### Sheets that contain tellurium: ionisation energy, layer spacing and electron affinity

For 6 sheets that contain tellurium, the table gives the ionisation energy, layer spacing and electron affinity as obtained from LDA calculations carried out with Quantum ESPRESSO.

| crystal | form | ionisation energy (eV) | layer spacing (Å) | electron affinity (eV) |
|---|---|---|---|---|
| Sb2Te3 | 2 layers | 4.921 | 9.840 | 4.581 |
| Bi2Te3 | 2 layers | 5.188 | 10.008 | 4.711 |
| Sb2Te2Se | 2 layers | 4.951 | 9.608 | 4.636 |
| Sc2Te3 | 3 layers | 5.226 | 9.831 | 5.164 |
| MoTe2 | turned 180°, Te over Te | 5.097 | 7.729 | 4.029 |
| GaGeTe | 2 layers | 4.810 | 11.404 | 4.219 |

The highest ionisation energy in the table belongs to Sc2Te3 (5.226 eV), the lowest to GaGeTe (4.810 eV). As a rule, though not always, a crystal with a larger electron affinity also has a higher ionisation energy. Sb2Te3 and MoTe2 go against this trend. Sb2Te3 has the larger electron affinity of the two (4.581 eV against 4.029 eV), yet its ionisation energy, 4.921 eV, is lower than that of MoTe2, 5.097 eV.